The table below lists the defect formation energy, maximum shift of a host atom and outward shift of the neighbours of 14 germanium vacancies, all calculated with PBEsol in GPAW 26.7.0.

| crystal | crystal structure | defect | defect formation energy (eV) | max. shift of a host atom (Å) | mean outward shift of neighbours (Å) |
|---|---|---|---|---|---|
| Ge3C | P6_3mc | Ge vacancy (next to 3 C), cell of 31 atoms | −0.129 | 2.0 | 0.0 |
| SiGe3 | P2_1/m | Ge vacancy (site 1 of 3), +2% biaxial strain in the (001) plane, cell of 31 atoms | 2.574 | 0.7 | −0.3 |
| Si4Ge | R3m | Ge vacancy (site 1 of 2), cell of 29 atoms | 3.351 | 0.7 | −0.4 |
| Ge3Sn | P3m1 | Ge vacancy (site 3 of 6), cell of 31 atoms | 1.169 | 0.5 | −0.5 |
| Si3Ge5 | Cm | Ge vacancy (site 4 of 5), cell of 31 atoms | 2.913 | 0.5 | −0.4 |
| SiGe11 | P3m1 | Ge vacancy (site 4 of 11), cell of 35 atoms | 2.135 | 0.5 | −0.5 |
| Ge | P6_3/mmc | Ge vacancy, +1.5% biaxial strain in the (0001) plane, cell of 35 atoms | 2.350 | 0.5 | −0.3 |
| SiGe4 | C2/m | Ge vacancy (site 4 of 4), cell of 29 atoms | 2.568 | 0.5 | −0.4 |
| SiGe7 | C2/m | Ge vacancy (site 4 of 5), cell of 31 atoms | 2.548 | 0.5 | −0.4 |
| Si7Ge5 | R3 | Ge vacancy (site 2 of 5), cell of 23 atoms | 3.226 | 0.4 | −0.4 |
| Si5Ge3 | Pmm2 | Ge vacancy (site 3 of 3), cell of 31 atoms | 3.270 | 0.4 | −0.3 |
| Ge2SeS | – | Ge vacancy (next to 2 S and 1 Se), sheet, cell of 31 atoms | 0.913 | 0.3 | 0.2 |
| Si2GeN4 | P2_1/m | Ge vacancy, cell of 27 atoms | 9.476 | 0.2 | 0.1 |
| Mg8SiGe3 | Pm-3m | Ge vacancy, cell of 23 atoms | 2.294 | 0.0 | 0.0 |

Sorting the crystals by maximum shift of a host atom does not bring any clear order to the defect formation energy. If we separate out the 10 crystals that contain silicon, their mean defect formation energy comes to 3.436 eV, compared with 1.076 eV for the rest. For the defect formation energy, the extremes are the Ge vacancy in Si2GeN4 (9.476 eV) and the Ge vacancy in Ge3C (−0.129 eV), the former being the highest and the latter the lowest. Defect energies are for neutral defects, with atoms exchanged with the pure elements.